Results for films with (11-20) faces: electron affinity, surface energy, mean nearest-neighbour distance and band gap

The table lists the electron affinity, surface energy, mean nearest-neighbour distance and band gap of 12 films with (11-20) faces. All values were calculated with PBE in the unnamed plane-wave code.

| crystal | crystal structure | film | electron affinity (eV) | surface energy (J/m²) | mean nearest-neighbour distance (Å) | band gap (eV) |
|---|---|---|---|---|---|---|
| CdSe(11-20) | NiAs type | 6.1 Å | 4.71 | 0.2 | 2.56 | 1.045 |
| Hg3TeS2(11-20) | P3m1 | 6.6 Å | 4.59 | 0.1 | 2.59 | 0.803 |
| GaIn4P5(11-20) | R3m | 6.2 Å | 4.55 | 0.6 | 2.50 | 0.719 |
| Ga3InP4(11-20) | P3m1 | 5.9 Å | 4.45 | 0.6 | 2.38 | 1.145 |
| Zn2Hg2TeSe2S(11-20) | R3m | 4.3 Å | 3.94 | 0.1 | 2.45 | 1.668 |
| MgCdTe2(11-20) | R3m | 13.9 Å | 3.87 | 0.3 | 2.80 | 1.676 |
| In4P3N(11-20) | R3m | 4.1 Å | 3.86 | 0.4 | 2.35 | 1.569 |
| ScInN2(11-20) | R-3m | 11.5 Å | 3.82 | 1.9 | 2.20 | 0.301 |
| MgZnSe2(11-20) | R3m | 8.3 Å | 3.74 | 0.4 | 2.46 | 2.231 |
| Ga5As2P3(11-20) | R3m | 4.0 Å | 3.67 | 0.5 | 2.34 | 1.776 |
| Zn3CdSe2S2(11-20) | P3m1 | 4.0 Å | 3.51 | 0.2 | 2.35 | 2.497 |
| CdPbTeS(11-20) | R3m | 4.3 Å | 3.11 | 0.1 | 2.61 | 2.172 |

The band gap is largest for Zn3CdSe2S2(11-20) and smallest for ScInN2(11-20). The values are 2.497 eV and 0.301 eV. In most pairs of crystals, the one with the larger electron affinity has the smaller band gap. Ga3InP4(11-20) and ScInN2(11-20) break the tendency. With 4.45 eV, the electron affinity of Ga3InP4(11-20) is larger than the 3.82 eV of ScInN2(11-20). Its band gap, 1.145 eV, is larger than the 0.301 eV of ScInN2(11-20). With 3.87 eV and 3.82 eV, the electron affinity of MgCdTe2(11-20) and ScInN2(11-20) is nearly the same. The band gap of MgCdTe2(11-20) is 1.676 eV, that of ScInN2(11-20) is 0.301 eV. 3 crystals in the table contain zinc. Their mean band gap is 2.132 eV. The others average 1.245 eV.